### Table of density and lattice parameter a for crystals of space group Pm-3m that contain fluorine

The density and lattice parameter a of 7 crystals of space group Pm-3m that contain fluorine were calculated with MACE-MPA-0, using MACE, and are given in the table. The mean atomic mass is fixed by the formula and is not a result of the runs.

| crystal | density (g/cm³) | mean atomic mass (u) | a (Å) |
|---|---|---|---|
| Li4Cl3F | 2.02 | 19 | 5.02 |
| Na4Cl3F | 2.11 | 27 | 5.55 |
| Li4ClF3 | 2.23 | 15 | 4.47 |
| Na4ClF3 | 2.31 | 23 | 5.10 |
| Ca3MgF8 | 3.11 | 25 | 5.41 |
| CaMg3F8 | 3.26 | 22 | 5.13 |
| SrCa3F8 | 3.36 | 30 | 5.62 |

A larger lattice parameter a generally goes with a higher mean atomic mass here, though not in every case. CaMg3F8 and Na4ClF3 go against this: CaMg3F8 has the larger lattice parameter a (5.13 Å against 5.10 Å) but the lower mean atomic mass (22 u against 23 u).

Lattice parameter a averages 5.39 Å over the 3 crystals that contain calcium and 5.04 Å over the remaining ones. Of all entries, SrCa3F8 has the largest lattice parameter a, 5.62 Å, and Li4ClF3 the smallest lattice parameter a, 4.47 Å.